**Basal-plane Drude plasma energy and minimum optical phonon frequency of crystals that contain copper**

This table gives basal-plane Drude plasma energy and minimum optical phonon frequency for 9 crystals that contain copper. Calculations done in VASP at the PBEsol level.

```
crystal   structure  basal-plane Drude plasma energy (eV)  min. optical phonon at Γ (cm⁻¹)
TiAlCoCu       P4mm                                  4.43                            147.8
LaCu2        P6/mmm                                  5.65                            120.4
AlCu      NiAs type                                  6.23                            159.4
CuPd2        I4/mmm                                  6.40                            128.9
TiCu         P4/mmm                                  6.81                            202.6
Cu2Ru     CdI2 type                                  7.40                            107.8
Cu2Ag        P4/nmm                                  7.85                             59.3
CuAgSn2        P3m1                                  8.42                             31.6
InCuSn2      P4/mmm                                  9.15                            -44.4
```

- InCuSn2 has the highest basal-plane Drude plasma energy in the table, 9.15 eV. TiAlCoCu has the lowest, 4.43 eV.
- Basal-plane Drude plasma energy and minimum optical phonon frequency tend to move in opposite directions here. There are exceptions.
- One case that does not fit: TiCu against LaCu2. The basal-plane Drude plasma energy of TiCu is higher (6.81 eV against 5.65 eV). Its minimum optical phonon frequency is higher (202.6 cm⁻¹ against 120.4 cm⁻¹).

In the phonon table, a negative frequency stands for an imaginary one. Such a mode means the structure is unstable as given.